Listed: band gap and effective electron mass of 12 crystals that contain lithium. All values were calculated with PBE in VASP.

\begin{tabular}{lrrr}
\hline
crystal & structure & band gap (eV) & electron mass (mₑ) \\
\hline
Li2Si2O5 & Ccc2 & 5.19 & 0.6 \\
NaLi3Nb2Sb2O12 & R3 & 2.55 & 0.7 \\
NaLiSi2Ge2N6 & Cm & 3.32 & 0.4 \\
LiInPt2F8 & I422 & 1.07 & 1.2 \\
CaLi2Mn3O8 & R-3m & 0.91 & 1.4 \\
Li3Bi2PS6 & P-3m1 & 0.48 & 0.2 \\
LiGaSeS & I2\_12\_12\_1 & 2.46 & 0.3 \\
LiAlF4 & R-3m & 6.40 & 0.6 \\
RbLiSe & half-Heusler & 2.05 & 0.3 \\
Li2BiAsCl12 & P-1 & 0.46 & 1.3 \\
LiTi2AlO6 & P4/mmm & 0.72 & 0.4 \\
LiTl2Bi3Se6 & C2/m & 0.45 & 0.2 \\
\hline
\end{tabular}

The band gap does not follow the effective electron mass in any clear way here. The 3 crystals that contain selenium have a mean effective electron mass of 0.3 mₑ, the others one of 0.8 mₑ.

With PBE, calculated band gaps usually come out smaller than measured values.